**Density and mean nearest-neighbour distance for a set of crystals that contain chlorine**

Below are calculated values of density and mean nearest-neighbour distance for 11 crystals that contain chlorine. The calculations used CHGNet 0.3.0 in the chgnet package.

| crystal | density (g/cm³) | mean nearest-neighbour distance (Å) |
|---|---|---|
| TiCl2 (fluorite) | 3.325 | 2.681 |
| Cs2LiLaCl6 (P4/mmm) | 3.164 | 2.928 |
| NaCl (rock salt) | 2.100 | 2.848 |
| Ba2Fe2Se2Cl2O (I4/mmm) | 5.076 | 2.720 |
| Cs2LiLaCl6 (Fm-3m) | 3.235 | 2.899 |
| SrCl2 (fluorite) | 3.028 | 3.045 |
| Na4AgCl5 (Immm) | 2.757 | 2.816 |
| Bi3SbPClO4 (Cm) | 7.347 | 2.323 |
| NaLiICl (R3m) | 3.165 | 2.820 |
| LiAg3Cl4 (P-43m) | 3.759 | 2.482 |
| RbCoCl3 (P6_3/mmc) | 3.205 | 2.656 |

Of all entries, SrCl2 shows the largest mean nearest-neighbour distance (3.045 Å). The smallest mean nearest-neighbour distance belongs to Bi3SbPClO4 (2.323 Å). In this table, the density tends to be lower where the mean nearest-neighbour distance is larger. Cs2LiLaCl6 (Fm-3m) has a larger mean nearest-neighbour distance than Na4AgCl5, at 2.899 Å against 2.816 Å. Yet its density is higher, at 3.235 g/cm³ against 2.757 g/cm³. Cs2LiLaCl6 (P4/mmm) and NaCl form a further exception. Cs2LiLaCl6 (P4/mmm) has the larger mean nearest-neighbour distance, 2.928 Å against 2.848 Å, yet its density is higher, 3.164 g/cm³ against 2.100 g/cm³.

Some of these crystals exist only on paper. The calculations do not tell which of them can be made.